We calculated the electronic permittivity and volume per atom of 13 crystals that contain lithium using r2SCAN as implemented in the unnamed code, and the results are collected in the following table.

```
crystal,structure,electronic relative permittivity,volume per atom (Å³)
Li2Te,antifluorite,4.559,23.025
LiTaO3,R-3,3.876,11.172
NaLiH2,P4/mmm,3.189,11.225
LiNbO3,C2/c,3.986,12.012
LiHS,Ama2,2.977,15.720
LiNbO3,P4mm,4.260,12.556
Li8SO3,Pm-3m,3.084,9.743
Li2BrCl,P3m1,2.534,22.694
Cs2LiYCl6,Fm-3m,2.808,28.884
LiTaO3,cubic perovskite,4.685,12.139
LiBiS2,R-3m,8.681,21.528
KLi3PbO4,P-1,3.579,12.292
K2Li2GeSe4,Fddd,4.631,26.747
```

The data do not reveal a clear dependence of the volume per atom on the electronic permittivity. A similar electronic permittivity, 4.685 for LiTaO3 (cubic perovskite) and 4.631 for K2Li2GeSe4, does not imply a similar volume per atom: the values are 12.139 Å³ and 26.747 Å³. The highest electronic permittivity in the table is found for LiBiS2, at 8.681, and the lowest for Li2BrCl, at 2.534.